# Point defects in crystals that contain nitrogen, with calculated substitution energy and distance to the site's neighbours

Each row holds one of 16 point defects in crystals that contain nitrogen. The columns give the substitution energy and distance to the site's neighbours, calculated with PET-OMat-S in UPET 0.3.1.

```
crystal,crystal structure,defect,substitution energy (eV),mean distance to neighbours (Å)
NaNO3,R-3c,"Ca-doped, cell of 40 atoms",-1.949,2.3803
Sc5GaN6,P4/mmm,"Ca-doped, cell of 48 atoms",3.121,2.3619
ZrHfN2,P-3m1,"Sc-doped, cell of 32 atoms",-0.243,2.2973
ZrN,rock salt,"C-doped, cell of 32 atoms",1.473,2.2814
ZrTi2N3,I4/mmm,"Mn-doped, cell of 30 atoms",2.917,2.2464
ZrHfTiN3,P3m1,"Mo-doped, cell of 24 atoms",2.903,2.2354
HfTi3C2N2,Pm,"Nb-doped, cell of 32 atoms",1.106,2.1966
MgGePb2N4,I-4,"In-doped, cell of 32 atoms",0.833,2.1821
MoN,P6_3mc,"Re-doped, cell of 32 atoms",1.550,2.1756
TaNbN2,P-6,"H-doped, cell of 36 atoms",2.574,2.1571
SiGeN2O,P2_1,"In-doped, cell of 30 atoms",1.925,2.0758
Ga3AlN4,P3m1,"Mg-doped, cell of 32 atoms",2.306,2.0493
Al5BN6,R3,"Si-doped, cell of 48 atoms",-1.117,1.7793
SiGe5N8,R-3m,"B-doped, cell of 28 atoms",1.689,1.7432
AlN,–,"Si-doped, sheet, cell of 32 atoms",0.318,1.6896
Ge3N4,P6_3/m,"B-doped, cell of 28 atoms",0.317,1.6256
```

No clear link between the distance to the site's neighbours and the substitution energy appears in these data. Ca-doped NaNO3 and Ca-doped Sc5GaN6 have nearly the same distance to the site's neighbours, at 2.3803 Å and 2.3619 Å. Their values of the substitution energy differ clearly, at -1.949 eV and 3.121 eV. For the 3 crystals that contain titanium, the substitution energy averages 2.309 eV. For all others it averages 0.984 eV. The substitution energy ranges from -1.949 eV for Ca-doped NaNO3 to 3.121 eV for Ca-doped Sc5GaN6. Defect energies are given for neutral defects. The reference for exchanged atoms is the pure elements.